# Debye temperature, elastic constant C12, Poisson's ratio and Young's modulus of crystals that contain tantalum

In this section we compare 12 crystals that contain tantalum. With PBEsol in GPAW, we calculate their Debye temperature, elastic constant C12, Poisson's ratio and Young's modulus, which the table lists.

```
crystal,structure,elastic Debye temperature (K),C12 (GPa),Poisson's ratio,Young's modulus (GPa)
Ta2NbC3,P-3m1,629.60,173.23,0.229,548.0
TaN,NiAs type,566.75,293.00,0.246,540.0
Hf3TaC4,Pm-3m,574.43,110.73,0.196,507.9
ZrTaN2,P-3m1,619.38,143.64,0.224,479.6
KTaO3,cubic perovskite,605.60,75.91,0.238,317.9
TaMo2,I4/mmm,397.93,160.10,0.302,305.2
TaCo2Cu,P4/mmm,445.30,154.19,0.293,305.2
TaSi3C4,P3m1,665.25,116.97,0.271,297.1
NaTaO3,cubic perovskite,592.48,71.81,0.263,292.9
TaPbNO2,P4/mmm,450.66,112.41,0.276,287.3
TaMo2,P-3m1,381.33,178.40,0.316,282.3
TaPd,P4/mmm,319.61,107.09,0.332,232.1
```

Most crystals follow one pattern here: the higher the Young's modulus, the lower the Poisson's ratio. Compared with NaTaO3, TaMo2 (I4/mmm) goes against the trend. It has a higher Young's modulus, 305.2 GPa instead of 292.9 GPa, and still its Poisson's ratio of 0.302 is higher than the 0.263 of NaTaO3. Of all the crystals here, TaPd shows the highest Poisson's ratio, at 0.332, while Hf3TaC4 shows the lowest Poisson's ratio, at 0.196. Taking the 3 crystals that contain carbon as one group, we obtain a mean Poisson's ratio of 0.232. The other crystals give 0.277.